# Summary of density of states near the Fermi level and distance to the site's neighbours for point defects in crystals that contain aluminium

Using the unnamed code with HSE06, we calculated the density of states near the Fermi level and distance to the site's neighbours of 9 point defects in crystals that contain aluminium. The table summarizes the values.

| crystal | crystal structure | defect | DOS within 0.4 eV of the Fermi level (states/eV per atom) | mean distance to neighbours (Å) |
|---|---|---|---|---|
| Al3AsN2 | I-4m2 | 11.1% Se, −0.75% biaxial strain in the (001) plane | 0.07 | 2.40 |
| AlNi | CsCl type | Cd-doped, cell of 32 atoms | 0.29 | 2.64 |
| Al2Cu | I4/mcm | 6.25% Cd | 0.29 | 2.70 |
| AlRu | CsCl type | Cd-doped, cell of 32 atoms | 0.46 | 2.74 |
| AlB2 | P6/mmm | Sn-doped, cell of 24 atoms | 0.13 | 2.52 |
| Al | fcc | 6.25% Ta | 0.39 | 2.84 |
| Zr2Al4C5 | R-3m | N-doped, cell of 33 atoms | 0.06 | 2.05 |
| Al2Pd | antifluorite | 12.5% Pt | 0.34 | 2.55 |
| TaNb3Al12 | P2/m | Ge-doped, cell of 32 atoms | 0.15 | 2.82 |

In most cases, a higher density of states near the Fermi level goes together with a larger distance to the site's neighbours. Compare Al2Pd with 12.5% Pt and Ge-doped TaNb3Al12: the density of states near the Fermi level is higher for Al2Pd with 12.5% Pt (0.34 states/eV per atom as opposed to 0.15 states/eV per atom), yet the distance to the site's neighbours of Al2Pd with 12.5% Pt is smaller, at 2.55 Å against 2.82 Å. The density of states near the Fermi level ranges from 0.06 states/eV per atom for N-doped Zr2Al4C5 to 0.46 states/eV per atom for Cd-doped AlRu.